Crystals of two elements: calculated band gaps

For 9 crystals of two elements, the table gives the band gaps as we calculate them with PBE0@PBE, using GPAW 26.7.0. All structures have already been relaxed with PBEsol, and we use them as they are. The mean atomic mass does not come from the calculations: it follows from the formula.

| crystal | structure | band gap (eV) | mean atomic mass (u) |
|---|---|---|---|
| SiGe | P-3m1 | 1.324 | 50 |
| Si7Sn | P-4m2 | 1.383 | 39 |
| Si7Ge | Pm | 1.474 | 34 |
| Si3Ge2 | C2/m | 1.617 | 46 |
| Au2O3 | Fdd2 | 3.208 | 88 |
| LiH | rock salt | 4.612 | 4 |
| RbI | rock salt | 5.620 | 106 |
| KCl | rock salt | 7.370 | 37 |
| CaCl2 | Pnnm | 8.019 | 37 |

In this table, band gap and mean atomic mass show no clear relation. Of all entries, CaCl2 shows the largest band gap (8.019 eV) and SiGe the smallest band gap (1.324 eV).